We calculate the transverse speed of sound and formation energy of 7 crystals of space group Cmmm that contain silicon with MACE-MPA-0, using MACE 0.3.16, and collect the values in the table below.

```
crystal,transverse speed of sound (km/s),formation energy (eV/atom)
ZrSiO4,4.9,-2.974
Ni3IrSi8,2.7,-0.390
ZrHfCo4Si4,3.6,-0.786
ZrTiNi4Si4,3.7,-0.754
HfSiO4,4.2,-3.098
TiSiO4,6.1,-2.942
Ni3RuSi8,2.7,-0.362
```

Crystals with a higher formation energy tend to have a lower transverse speed of sound, though the relation is not strict. Compared with HfSiO4, TiSiO4 has a higher formation energy, -2.942 eV/atom against -3.098 eV/atom, but a transverse speed of sound that is higher, 6.1 km/s against 4.2 km/s. For the crystals that contain oxygen, 3 in number, the mean formation energy is -3.005 eV/atom, while the remaining crystals average -0.573 eV/atom.